Below you will find 6 crystals of space group I4/mmm that contain germanium. Their lattice parameter c, density and formation energy were calculated with PBE, and SIESTA 5.4.2 was the program used.

```
crystal     c (Å)  density (g/cm³)  formation energy (eV/atom)
Zn3Ge      8.0737              7.0                       0.127
CaCu2Ge2  10.3183              5.8                      -0.366
SrCu2Ge2  10.3702              6.3                      -0.378
SrNi2Ge2  10.3252              6.4                      -0.510
LaCu2Ge2  10.2481              7.4                      -0.527
LaPd2Ge2  10.1982              8.2                      -0.825
```

Looking down the column, SrCu2Ge2 has the largest lattice parameter c in the table (10.3702 Å), while Zn3Ge has the smallest (8.0737 Å). One trend stands out: when the density is higher, the lattice parameter c is in most cases smaller. Not every pair follows it. Compare SrCu2Ge2 and CaCu2Ge2: the density of SrCu2Ge2 is 6.3 g/cm³, that of CaCu2Ge2 is 5.8 g/cm³, but for the lattice parameter c we find 10.3702 Å for SrCu2Ge2 and 10.3183 Å for CaCu2Ge2, so the lattice parameter c of SrCu2Ge2 is larger. Of the crystals listed, 3 contain copper. Their mean lattice parameter c is 10.3122 Å, while the others have a mean of 9.5324 Å.